**Calculated effective electron mass, minimum optical phonon frequency and band gap of crystals of three elements**

This entry collects the effective electron mass, minimum optical phonon frequency and band gap of 10 crystals of three elements. The values are results of GFN1-xTB calculations performed with tblite 0.8.0.

| crystal | structure | electron mass (mₑ) | min. optical phonon at Γ (cm⁻¹) | band gap (eV) |
|---|---|---|---|---|
| Cu2BrCl | P3m1 | 0.4 | 22 | 1.8 |
| Si3PbC4 | Pmm2 | 0.4 | 126 | 1.8 |
| B4P3N | P-43m | 0.9 | 302 | 2.0 |
| W3MoS8 | P-6m2 | 0.9 | 15 | 0.8 |
| Si4SnC7 | P-6 | 0.3 | -133 | 0.7 |
| Si3SnC4 | P-43m | 0.5 | 189 | 2.1 |
| Ag5Br4F | I4/mmm | 0.9 | -48 | 1.3 |
| Si3SnC4 | Pmm2 | 0.4 | 144 | 1.7 |
| Si2PbN4 | I-42d | 0.6 | 87 | 1.3 |
| HfSi3C4 | Amm2 | 0.6 | 105 | 1.2 |

Taken as a whole, the table shows a higher minimum optical phonon frequency for crystals whose band gap is larger. An exception is found in Cu2BrCl and HfSi3C4. The band gap of Cu2BrCl is larger (1.8 eV against 1.2 eV), but its minimum optical phonon frequency, at 22 cm⁻¹, is lower than that of HfSi3C4, at 105 cm⁻¹.

A negative number among the tabulated phonon frequencies represents an imaginary frequency. It follows that the structure, in the form examined, is not a stable one.